### Computed mean nearest-neighbour distance and density of crystals of space group Pmma

Calculations with MACE-MPA-0 in MACE supplied the mean nearest-neighbour distance and density shown here for 13 crystals of space group Pmma. Values of mean atomic mass follow from the formula alone.

| crystal | mean atomic mass (u) | mean nearest-neighbour distance (Å) | density (g/cm³) |
|---|---|---|---|
| CuAu3Sn4 | 141.16 | 2.7918 | 10.255 |
| CoAg | 83.40 | 2.5864 | 9.493 |
| ZrHfCu2 | 99.20 | 2.6719 | 9.393 |
| VWB4 | 46.34 | 1.9275 | 9.252 |
| HfAl | 102.74 | 2.9106 | 9.201 |
| Fe3Co2Rh | 64.72 | 2.4982 | 8.674 |
| MgPb | 115.75 | 3.2414 | 7.323 |
| AlHgNO | 64.39 | 1.8726 | 6.648 |
| MgCd | 68.36 | 3.0812 | 5.278 |
| TaVO4 | 49.31 | 1.8746 | 4.350 |
| Sr2SO | 55.82 | 2.7238 | 4.118 |
| CsCaIBr2 | 91.94 | 3.1263 | 3.669 |
| SnSiO4 | 35.13 | 1.7191 | 2.575 |

- MgPb has the largest mean nearest-neighbour distance in the table, at 3.2414 Å, and SnSiO4 the smallest, at 1.7191 Å.
- Mean nearest-neighbour distance and mean atomic mass tend to rise together here: where the mean nearest-neighbour distance is larger, the mean atomic mass is usually higher too.
- For MgCd (mean nearest-neighbour distance 3.0812 Å, mean atomic mass 68.36 u) and ZrHfCu2 (mean nearest-neighbour distance 2.6719 Å, mean atomic mass 99.20 u), the tendency fails: the larger mean nearest-neighbour distance belongs to MgCd, yet its mean atomic mass is lower.
- Also against the trend: CsCaIBr2 has a larger mean nearest-neighbour distance than CuAu3Sn4 (3.1263 Å vs. 2.7918 Å) but a lower mean atomic mass (91.94 u vs. 141.16 u).
- Close in mean nearest-neighbour distance, at 2.6719 Å and 2.7238 Å, the crystals ZrHfCu2 and Sr2SO still differ markedly in mean atomic mass, with 99.20 u and 55.82 u.